For 8 crystals of three elements I calculated the effective hole mass and minimum direct gap with r2SCAN, using VASP 6.6.1, and collected the results in the table below. The crystal structures were relaxed beforehand with PBEsol, not with the method used for these values.

\begin{tabular}{lrr}
\hline
crystal & hole mass (mₑ) & minimum direct gap (eV) \\
\hline
Li3PO4 (I4/mmm) & 1.4 & 4.035 \\
Rb4HCl3 (P4/mmm) & 2.1 & 4.005 \\
YScN2 (P-4m2) & 1.2 & 2.364 \\
ScBN2 (P3m1) & 1.0 & 2.363 \\
Ga6AsP5 (C222) & 0.2 & 1.786 \\
ZnSiN2 (P3m1) & 0.7 & 1.130 \\
TaIrO4 (P2\_1/c) & 1.1 & 1.056 \\
CaSc2Ge2 (P4mm) & 0.5 & 0.784 \\
\hline
\end{tabular}

The largest minimum direct gap in the table belongs to Li3PO4 (4.035 eV). The smallest belongs to CaSc2Ge2 (0.784 eV). As a rough rule, crystals with a larger effective hole mass here also tend to have a larger minimum direct gap, though not in every case. For TaIrO4 and Ga6AsP5, the effective hole mass is 1.1 mₑ and 0.2 mₑ, and the minimum direct gap is 1.056 eV and 1.786 eV. Here the crystal with the larger effective hole mass has the smaller minimum direct gap, against the tendency.